Calculated density of states near the Fermi level and distance to the site's neighbours, point defects in crystals that contain selenium

The table lists density of states near the Fermi level and distance to the site's neighbours for 14 point defects in crystals that contain selenium. We compute all values with PBEsol in GPAW.

```
crystal      crystal structure                      defect  DOS within 0.4 eV of the Fermi level (states/eV per atom)  mean distance to neighbours (Å)
GaTlTeSe                     –             11.1% As, sheet                                                      0.122                             2.64
NbWSe4                       –             16.7% Bi, sheet                                                      0.426                             2.80
TaSe2                        –             4.17% Cl, sheet                                                      0.573                             2.56
CdSnSe2                 P4/mmm  Al-doped, cell of 32 atoms                                                      0.193                             2.68
Hf2TeSe2S                    –             12.5% Nb, sheet                                                      0.302                             2.63
SnTeSe                       –             8.33% As, sheet                                                      0.395                             2.69
KCu4Se3                 P4/mmm  Hf-doped, cell of 32 atoms                                                      0.244                             2.99
Ti3Te2Se2                   Pm                    12.5% Br                                                      0.623                             2.67
TiSe2                        –             14.3% Sc, sheet                                                      0.220                             2.64
GaCuSeS                   P3m1                      25% As                                                      0.193                             2.41
HfTeSe                       –             8.33% Nb, sheet                                                      0.297                             2.71
MgSe2                 P6_3/mmc  Br-doped, cell of 24 atoms                                                      0.226                             2.71
ZrHf2Te3Se3                  –             11.1% As, sheet                                                      0.198                             2.62
CdCuSe2                    R3m                    12.5% Cl                                                      0.501                             2.58
```

The density of states near the Fermi level spans from 0.122 states/eV per atom for GaTlTeSe with 11.1% As to 0.623 states/eV per atom for Ti3Te2Se2 with 12.5% Br. The density of states near the Fermi level and the distance to the site's neighbours vary here without any clear connection.